This table collects the calculated Young's modulus, Poisson's ratio and mean nearest-neighbour distance of 16 crystals of three elements. All values come from SevenNet-0+D3(BJ) calculations carried out in SevenNet 0.13.0.

```json
[
  {"crystal": "ZnCd2O3", "structure": "Cmc2_1", "Young's modulus (GPa)": 62.27, "Poisson's ratio": 0.41, "mean nearest-neighbour distance (Å)": 2.06},
  {"crystal": "Mo2TeSe3", "structure": "P-3m1", "Young's modulus (GPa)": 50.08, "Poisson's ratio": 0.36, "mean nearest-neighbour distance (Å)": 2.57},
  {"crystal": "LiBS2", "structure": "I-42d", "Young's modulus (GPa)": 57.37, "Poisson's ratio": 0.35, "mean nearest-neighbour distance (Å)": 2.05},
  {"crystal": "AlGa4P5", "structure": "R3m", "Young's modulus (GPa)": 73.27, "Poisson's ratio": 0.35, "mean nearest-neighbour distance (Å)": 2.36},
  {"crystal": "ZnSnN2", "structure": "P2_1/c", "Young's modulus (GPa)": 130.34, "Poisson's ratio": 0.33, "mean nearest-neighbour distance (Å)": 2.04},
  {"crystal": "KTaO2", "structure": "P6_3/mmc", "Young's modulus (GPa)": 148.58, "Poisson's ratio": 0.33, "mean nearest-neighbour distance (Å)": 2.28},
  {"crystal": "Sn3Se4S2", "structure": "Cm", "Young's modulus (GPa)": 38.60, "Poisson's ratio": 0.32, "mean nearest-neighbour distance (Å)": 2.66},
  {"crystal": "AlIn3O6", "structure": "R3", "Young's modulus (GPa)": 175.16, "Poisson's ratio": 0.32, "mean nearest-neighbour distance (Å)": 2.01},
  {"crystal": "ThCaBr6", "structure": "Pmma", "Young's modulus (GPa)": 28.09, "Poisson's ratio": 0.32, "mean nearest-neighbour distance (Å)": 2.97},
  {"crystal": "GaInN2", "structure": "P3m1", "Young's modulus (GPa)": 166.07, "Poisson's ratio": 0.32, "mean nearest-neighbour distance (Å)": 2.00},
  {"crystal": "ScAlO3", "structure": "C2/m", "Young's modulus (GPa)": 181.25, "Poisson's ratio": 0.30, "mean nearest-neighbour distance (Å)": 1.83},
  {"crystal": "Sc4AlN5", "structure": "C2/m", "Young's modulus (GPa)": 302.35, "Poisson's ratio": 0.28, "mean nearest-neighbour distance (Å)": 2.16},
  {"crystal": "Lu2InN3", "structure": "Immm", "Young's modulus (GPa)": 214.83, "Poisson's ratio": 0.27, "mean nearest-neighbour distance (Å)": 2.34},
  {"crystal": "Sc2I3Br3", "structure": "R3", "Young's modulus (GPa)": 16.21, "Poisson's ratio": 0.26, "mean nearest-neighbour distance (Å)": 2.73},
  {"crystal": "NaLi7F8", "structure": "Fm-3m", "Young's modulus (GPa)": 97.78, "Poisson's ratio": 0.23, "mean nearest-neighbour distance (Å)": 2.02},
  {"crystal": "MgSiO3", "structure": "C2/m", "Young's modulus (GPa)": 199.65, "Poisson's ratio": 0.22, "mean nearest-neighbour distance (Å)": 1.70}
]
```

The values of mean nearest-neighbour distance span the interval between MgSiO3, with 1.70 Å, and ThCaBr6, with 2.97 Å. The Young's moduli and mean nearest-neighbour distances broadly run in opposite directions: crystals with a higher Young's modulus mostly show a smaller mean nearest-neighbour distance. Lu2InN3 is an exception: its Young's modulus is higher than that of NaLi7F8 (214.83 GPa against 97.78 GPa), yet its mean nearest-neighbour distance is larger (2.34 Å against 2.02 Å).